The table below lists the density of states near the Fermi level and formation energy of 10 crystals that contain palladium, calculated with PBE in SIESTA. The mean atomic mass is not a product of the calculations. It is fixed by the chemical formula. These results do not indicate whether every crystal listed can be prepared, and some are purely hypothetical.

| crystal | structure | DOS within 0.2 eV of the Fermi level (states/eV per atom) | mean atomic mass (u) | formation energy (eV/atom) |
|---|---|---|---|---|
| La2Pd2Bi | P4/mbm | 0.657 | 139.93 | −0.9091 |
| LuPd2 | I4/mmm | 0.580 | 129.27 | −0.8214 |
| YPd3Ge | P4mm | 0.562 | 96.16 | −0.7289 |
| NiPdRu2Si4 | Pm | 0.330 | 59.95 | −0.5417 |
| Ti2PdRuGe4 | Pm | 0.679 | 74.22 | −0.3226 |
| Sc2Pd3Ru3C2 | P-4m2 | 0.552 | 73.64 | −0.2764 |
| CuAuPd2Sn2 | P-3m1 | 0.288 | 118.46 | −0.2486 |
| PdPtSi4 | R-3m | 0.456 | 68.97 | −0.1192 |
| NiPdSi4Ge2 | Pm | 0.288 | 52.84 | −0.0431 |
| Au6PdPt | P4/mmm | 0.411 | 185.41 | 0.0027 |

The formation energy and the density of states near the Fermi level tend to move in opposite directions: where the formation energy is higher, the density of states near the Fermi level is mostly lower. The tendency does not hold for Au6PdPt and CuAuPd2Sn2. Although the formation energy of Au6PdPt is higher (0.0027 eV/atom, compared with −0.2486 eV/atom), its density of states near the Fermi level of 0.411 states/eV per atom is higher than the 0.288 states/eV per atom of CuAuPd2Sn2. Likewise, Ti2PdRuGe4 does not follow the tendency when set beside LuPd2. Its formation energy is higher (−0.3226 eV/atom against −0.8214 eV/atom for LuPd2), and yet its density of states near the Fermi level (0.679 states/eV per atom) is higher than that of LuPd2 (0.580 states/eV per atom). For the 3 entries that contain silicon, the density of states near the Fermi level averages 0.358 states/eV per atom. The remaining entries average 0.533 states/eV per atom.